For 10 crystals that contain oxygen, the density, mean nearest-neighbour distance and band gap were calculated at the r2SCAN level using the unnamed plane-wave code. The results are collected in the following table.

| crystal | structure | density (g/cm³) | mean nearest-neighbour distance (Å) | band gap (eV) |
|---|---|---|---|---|
| Mg2CdHg3O6 | R3 | 7.83 | 2.06 | 0.00 |
| SrLaCuTeO6 | F-43m | 6.62 | 2.13 | 0.00 |
| TiIr2WO8 | Immm | 9.51 | 1.95 | 0.00 |
| Al3O4 | Imma | 3.61 | 1.90 | 0.00 |
| ScTiO3 | Pmn2_1 | 4.78 | 2.06 | 0.21 |
| Li2BiSbO6 | P4/m | 6.13 | 2.06 | 0.56 |
| FeTeO4F | C2/c | 4.51 | 1.86 | 1.29 |
| MgZn4O5 | I4/mmm | 6.30 | 2.12 | 1.95 |
| TiSiO4 | P4_122 | 1.91 | 1.67 | 4.11 |
| GeO2 | P4_32_12 | 3.93 | 1.74 | 4.20 |

The mean nearest-neighbour distance and the density tend to rise together: where the mean nearest-neighbour distance is larger, the density is usually higher too. An exception: MgZn4O5 has a larger mean nearest-neighbour distance than TiIr2WO8 (2.12 Å and 1.95 Å), but the density of MgZn4O5, 6.30 g/cm³, is lower than that of TiIr2WO8, 9.51 g/cm³. The mean nearest-neighbour distance ranges from 1.67 Å for TiSiO4 to 2.13 Å for SrLaCuTeO6.